The table below lists the volume per atom, density, effective electron mass and band gap of 14 crystals that contain oxygen, all calculated with LDA in SIESTA.

```
crystal             volume per atom (Å³)  density (g/cm³)  electron mass (mₑ)  band gap (eV)
Na3LiO2 (R-3m)                    17.229              1.7                0.33            1.1
TiSi2GeO8 (P3m1)                  19.357              2.2                3.59            4.5
LiGeBO4 (I-4)                      9.702              3.8                0.63            4.6
NbSb2AsO10 (Amm2)                 15.119              4.5                0.44            1.2
Mg2SiGeO6 (C2/m)                   8.504              4.8                0.37            3.6
In4Si2GeSnO14 (Cm)                12.447              5.6                0.29            2.1
Na2TaNbO6 (P4/m)                  11.535              6.0                0.40            1.8
Zn2GeSnO6 (C2/m)                  11.168              6.2                0.22            1.6
Pb3SO6 (Cmcm)                     17.146              7.3                0.69            2.3
In3BiO6 (R3)                      13.417              8.0                0.77            1.7
SnPb2O4 (P1)                      16.673              8.5                1.04            1.8
AlBiO3 (R3m)                      10.646              8.9                0.25            2.1
HfAl2PbO6 (P4/mmm)                 9.817              9.1                0.49            2.2
TaPb2BiO6 (Pmm2)                  16.166              9.2                0.49            1.1
```

We see no clear connection between the density and the band gap here. If we split the table, the 4 crystals that contain lead average 8.5 g/cm³ in density, and the remaining ones 5.2 g/cm³. The highest density in the table belongs to TaPb2BiO6 (9.2 g/cm³), the lowest density to Na3LiO2 (1.7 g/cm³).

Measured volumes are usually slightly larger than those from LDA, so the calculated densities are slightly too high. Not every crystal in this list is necessarily one that can be made, since calculations of this kind don't show that, and some exist only on paper.